This table collects the calculated surface energy and mean nearest-neighbour distance of 18 films with (100) faces. All values come from SevenNet-0 calculations carried out in SevenNet.

| crystal | crystal structure | film | surface energy (J/m²) | mean nearest-neighbour distance (Å) |
|---|---|---|---|---|
| CuAu3Sn4(100) | C2/m | 10.8 Å | 0.49 | 2.69 |
| In3As2P(100) | Imm2 | 8.5 Å | 0.43 | 2.60 |
| WMo(100) | Cmmm | 6.3 Å | 4.22 | 2.56 |
| Nb3Co8(100) | C2/m | 8.0 Å | 2.22 | 2.51 |
| FeCo(100) | Cmmm | 7.0 Å | 2.64 | 2.45 |
| MnFe5(100) | C2/m | 6.8 Å | 1.60 | 2.43 |
| TiCoNiSi2(100) | I-4m2 | 5.4 Å | 1.94 | 2.32 |
| MgZn3S4(100) | Pmn2_1 | 7.7 Å | 0.46 | 2.32 |
| Zr2N(100) | rutile | 5.4 Å | 1.73 | 2.21 |
| BaSrZr2O6(100) | I-42m | 8.7 Å | 1.03 | 2.17 |
| Hf5NbN6(100) | C2/m | 9.5 Å | 2.20 | 2.15 |
| HfTiN(100) | Cmmm | 3.5 Å | 1.71 | 2.13 |
| Ti2N(100) | rutile | 5.0 Å | 2.35 | 2.04 |
| HfO2(100) | P4_2/nmc | 7.2 Å | 0.97 | 2.03 |
| TiO(100) | C2/m | 16.7 Å | 1.15 | 2.02 |
| LaAlO3(100) | I4/mcm | 8.1 Å | 1.18 | 1.97 |
| VO2(100) | rutile | 6.9 Å | 0.67 | 1.83 |
| TiSiO4(100) | Cmmm | 12.5 Å | 0.59 | 1.79 |

Within this set of crystals, the mean nearest-neighbour distance cannot be read off from the surface energy.